## Band gaps of crystals of space group R-3 that contain oxygen

For 9 crystals of space group R-3 that contain oxygen, we calculated the band gaps using LDA as implemented in Quantum ESPRESSO 7.5, and the results are collected here. Structural relaxation was done separately, with PBEsol. Mean atomic masses are taken from the chemical formulas rather than from the calculations.

\begin{tabular}{lrr}
\hline
crystal & band gap (eV) & mean atomic mass (u) \\
\hline
La2ScAlO6 & 4.4 & 45 \\
Li2NbSbO6 & 2.8 & 32 \\
KSbO3 & 2.8 & 42 \\
BaTiB2O6 & 2.6 & 30 \\
WTeO6 & 1.9 & 51 \\
In2O3 & 1.1 & 56 \\
TiMnO3 & 0.6 & 30 \\
Ru3WO8 & 0.0 & 51 \\
TiCrO3 & 0.0 & 30 \\
\hline
\end{tabular}

The mean atomic mass does not follow the band gap in any obvious way here. Calculations with LDA typically underestimate band gaps compared with measurement.